**Change in volume per atom and distance to the site's neighbours of point defects in crystals that contain carbon**

Below are change in volume per atom and distance to the site's neighbours of 10 point defects in crystals that contain carbon. All values come from PBEsol calculations in GPAW.

```
crystal   crystal structure                                            defect  change in volume (%)  mean distance to neighbours (Å)
LuNi2B2C             I4/mmm                                            25% Cu                   1.6                             2.14
WSiC2                  P3m1                                          12.5% In                   1.7                             2.17
TaSiSnC                Pmm2                                            25% Al                   2.2                             2.97
SiC2                   P3m1                                          6.25% Ga                   5.6                             1.90
C                      R-3m  1.85% P, +0.5% biaxial strain in the (111) plane                   1.1                             1.70
SiC                  Cmc2_1   25% In, +2% biaxial strain in the (11-20) plane                   4.1                             2.11
Nb2PC              P6_3/mmc                        Ta-doped, cell of 32 atoms                   0.0                             2.20
Si4GeC3               P-43m                                           6.25% P                  -0.5                             1.96
Ge5C3                  Pmm2                                           16.7% P                   8.2                             2.31
Ge7C                     Cm                                          14.3% Al                  -0.6                             2.53
```

The change in volume per atom is largest for Ge5C3 with 16.7% P, at 8.2 %, and smallest for Ge7C with 14.3% Al, at -0.6 %. In this set, the distance to the site's neighbours does not follow the change in volume per atom in any clear way.